A table of work function, maximum atomic spin moment and density of states near the Fermi level for films that contain palladium

The table below lists the work function, maximum atomic spin moment and density of states near the Fermi level of 7 films that contain palladium, all calculated with LDA in SIESTA. The calculations were done on structures relaxed beforehand with a separate method, PBE.

| crystal | crystal structure | film | work function (eV) | max. spin moment of an atom (μB) | DOS within 0.2 eV of the Fermi level (states/eV per atom) |
|---|---|---|---|---|---|
| FePd(11-20) | R-3m | 8.1 Å | 4.5 | 3.2 | 0.912 |
| Co2Pd(11-20) | CdI2 type | 3.9 Å | 4.6 | 2.0 | 1.298 |
| MnZnPd4(010) | P2_1/m | 8.3 Å | 4.7 | 4.3 | 0.356 |
| Ni2Pd(101) | I4/mmm | 12.9 Å | 4.8 | 0.8 | 1.894 |
| CoPd(11-20) | R-3m | 5.4 Å | 4.8 | 2.0 | 1.373 |
| Fe2CoPd(110) | P4/mmm | 5.8 Å | 4.8 | 3.0 | 0.766 |
| Fe6CoPd(010) | – | 8 Å, Pd at the surface | 5.0 | 2.8 | 1.007 |

The density of states near the Fermi level is highest for Ni2Pd(101), at 1.894 states/eV per atom, and lowest for MnZnPd4(010), at 0.356 states/eV per atom. The density of states near the Fermi level and the maximum atomic spin moment tend to move in opposite directions: where the density of states near the Fermi level is higher, the maximum atomic spin moment is usually smaller. One exception is FePd(11-20) compared with Fe2CoPd(110). Its density of states near the Fermi level of 0.912 states/eV per atom exceeds the 0.766 states/eV per atom of Fe2CoPd(110), while its maximum atomic spin moment of 3.2 μB is larger than the 3.0 μB of Fe2CoPd(110).